Crystals of three elements: minimum direct gaps

This table gives minimum direct gaps for 16 crystals of three elements. They were computed in GPAW at the GLLB-SC level. Geometries were taken from a prior relaxation with PBE. Unlike the other columns, the mean atomic mass follows directly from each formula.

```
crystal   structure  minimum direct gap (eV)  mean atomic mass (u)
HfGe3F10       Pmmm                     5.27                 41.88
ScInN2       Pna2_1                     3.70                 46.95
Al3InSb4       Amm2                     1.35                 85.35
Al2AsP        P-4m2                     2.51                 39.96
SrSnSe2        R-3m                     2.07                 91.07
KClO4         F-43m                     9.54                 23.09
GaInSe2        I222                     0.60                 85.62
HfSi5N8         I-4                     5.42                 30.78
NbAlO4         Imm2                     6.33                 30.65
Mg2SiO4      I4/mmm                     7.61                 20.10
HfGeTe4      Cmc2_1                     0.97                126.92
AlGaO3           Cm                     5.63                 28.94
MgZn5O6       P-4m2                     2.62                 37.27
ZnGeO3          R-3                     4.17                 37.20
AlInO3          R3c                     4.38                 37.96
Pb3TeSe2       C2/c                     1.22                151.19
```

The minimum direct gap is largest for KClO4 (9.54 eV) and smallest for GaInSe2 (0.60 eV). Across the table, the minimum direct gap tends to be smaller in crystals whose mean atomic mass is higher. The tendency does not hold for HfGe3F10 and MgZn5O6. Although the mean atomic mass of HfGe3F10, 41.88 u, is higher than that of MgZn5O6, 37.27 u, its minimum direct gap of 5.27 eV is larger than the 2.62 eV of MgZn5O6. The 3 crystals that contain selenium have a mean minimum direct gap of 1.30 eV, the others one of 4.58 eV.